**Band gap and mean nearest-neighbour distance computed for crystals that contain oxygen**

For 9 crystals that contain oxygen we compute the band gap and mean nearest-neighbour distance with LDA, using GPAW 26.7.0, and collect the results in the table below.

```json
[
  {"crystal": "Ba6SnPbO2 (P4/mmm)", "band gap (eV)": 0.00, "mean nearest-neighbour distance (Å)": 2.9022},
  {"crystal": "SrWSeO2 (P4/mmm)", "band gap (eV)": 0.00, "mean nearest-neighbour distance (Å)": 2.2609},
  {"crystal": "ZrTiO4 (Cmmm)", "band gap (eV)": 2.15, "mean nearest-neighbour distance (Å)": 1.9689},
  {"crystal": "ScAgO2 (P6_3/mmc)", "band gap (eV)": 2.32, "mean nearest-neighbour distance (Å)": 2.0355},
  {"crystal": "TiO2 (C2/m)", "band gap (eV)": 2.83, "mean nearest-neighbour distance (Å)": 1.8390},
  {"crystal": "HfPbO3 (R3m)", "band gap (eV)": 2.97, "mean nearest-neighbour distance (Å)": 2.0874},
  {"crystal": "MgTiB2O6 (R-3)", "band gap (eV)": 3.02, "mean nearest-neighbour distance (Å)": 1.5017},
  {"crystal": "LaYAl2O6 (P4/mmm)", "band gap (eV)": 3.12, "mean nearest-neighbour distance (Å)": 1.9913},
  {"crystal": "SiO2 (P2_13)", "band gap (eV)": 5.64, "mean nearest-neighbour distance (Å)": 1.6137}
]
```

Crystals with a larger mean nearest-neighbour distance mostly have a smaller band gap. Compare HfPbO3 with ZrTiO4. The mean nearest-neighbour distance of HfPbO3 is larger (2.0874 Å against 1.9689 Å), while its band gap is larger (2.97 eV against 2.15 eV).

Not every crystal in this set is known to be makeable, since calculations of this kind do not decide the question. Some exist only on paper.